What follows is a table of 9 cadmium-doped crystals that contain oxygen with their gap between filled and empty levels and maximum atomic spin moment, each value calculated with HSE06 in VASP. The crystal structures themselves had been relaxed beforehand with r2SCAN.

| crystal | crystal structure | defect | gap between filled and empty levels (eV) | max. spin moment of an atom (μB) |
|---|---|---|---|---|
| ScAl3O6 | R3 | Cd-doped, cell of 40 atoms | 0.000 | 0.14 |
| Sc2Si2O7 | Fd-3m | Cd-doped, cell of 44 atoms | 0.000 | 0.14 |
| In2Si2O7 | Fd-3m | Cd-doped, cell of 44 atoms | 0.000 | 0.13 |
| CaTaAlO5 | C2/c | Cd-doped, cell of 32 atoms | 0.652 | 0.31 |
| BaCu2O2 | I4_1/amd | Cd-doped, cell of 30 atoms | 0.765 | 0.18 |
| YAlO3 | Pnma | Cd-doped, cell of 40 atoms | 0.774 | 0.19 |
| Zn2GaNO2 | Cmc2_1 | Cd-doped, cell of 36 atoms | 0.843 | 0.32 |
| Sr3AlO4F | I4/mcm | Cd-doped, cell of 36 atoms | 1.049 | 0.24 |
| TiAl2O5 | Cmcm | Cd-doped, cell of 48 atoms | 1.063 | 0.23 |

The gap between filled and empty levels follows the maximum atomic spin moment fairly well, in the sense that crystals whose maximum atomic spin moment is larger mostly have a larger gap between filled and empty levels too. Cd-doped CaTaAlO5 and Cd-doped YAlO3 go against the trend. With a maximum atomic spin moment of 0.31 μB, Cd-doped CaTaAlO5 lies above Cd-doped YAlO3 at 0.19 μB, while its gap between filled and empty levels is smaller, at 0.652 eV against 0.774 eV.